Calculated minimum optical phonon frequency, maximum zone-centre phonon frequency without LO shift and lattice parameter c for crystals of space group Cmmm that contain oxygen

The table below lists the minimum optical phonon frequency, maximum zone-centre phonon frequency without LO shift and lattice parameter c of 6 crystals of space group Cmmm that contain oxygen. All values were calculated with PET-OMat-S+D3(BJ) in UPET 0.3.1.

```
crystal  min. optical phonon at Γ (cm⁻¹)  max. phonon at Γ, no LO shift (cm⁻¹)  c (Å)
HfSnO4                              59.8                                 754.4  3.212
GeSnO4                              87.7                                 758.6  3.074
TiSiO4                             112.3                                 851.1  2.799
ZrSiO4                             121.5                                 835.7  2.974
HfSiO4                             135.3                                 850.8  2.960
SiGeO4                             146.8                                 861.9  2.789
```

Sorting the crystals by lattice parameter c gives exactly the reverse of the order by maximum zone-centre phonon frequency without LO shift, with no exception. Looking at the lattice parameter c, the two ends of the range are HfSnO4 with 3.212 Å and SiGeO4 with 2.789 Å. The series TiSiO4 2.799 Å, ZrSiO4 2.974 Å, HfSiO4 2.960 Å changes only one element, which moves down a group of the periodic table. The lattice parameter c does not change in a single direction along it.